Calculations with MACE-MPA-0 in MACE gave surface energy and mean nearest-neighbour distance for 14 films that contain silicon, as tabulated below.

```
crystal,crystal structure,film,surface energy (J/m²),mean nearest-neighbour distance (Å)
WMoSi4(100),C2/m,3.9 Å,2.163,2.4945
Si3C(11-20),P3m1,6.8 Å,0.909,1.9871
CoNiSiGe(001),P2_1,9.2 Å,1.072,2.3476
RuSi(001),P2_13,9.5 Å,2.046,2.4410
TiSiGe(001),C2/c,8.7 Å,1.482,2.5682
NbSiAs(100),P4/nmm,13.9 Å,1.867,2.6019
MoSiSn(0001),P3_212,11.7 Å,0.801,2.6222
ZrHfCo4Si4(010),C2/m,3.7 Å,2.327,2.3202
SnSiO4(100),Pmn2_1,4.4 Å,1.267,1.7424
Si2GeC(11-20),R3m,6.9 Å,0.733,2.0118
ScVSi2Ge2(010),Amm2,7.3 Å,1.244,2.5219
TaNbSi(11-20),P3m1,6.7 Å,1.141,2.5414
CoNiSi2(100),P2_1,8.8 Å,1.989,2.2731
MnAlNiSi(110),F-43m,6.0 Å,1.242,2.4295
```

In this table, surface energy and mean nearest-neighbour distance show no clear relation. The highest surface energy in the table belongs to ZrHfCo4Si4(010) at 2.327 J/m², the lowest to Si2GeC(11-20) at 0.733 J/m². For SnSiO4(100) and ScVSi2Ge2(010), surface energy is nearly equal at 1.267 J/m² and 1.244 J/m², while mean nearest-neighbour distance differs clearly, 1.7424 Å against 2.5219 Å.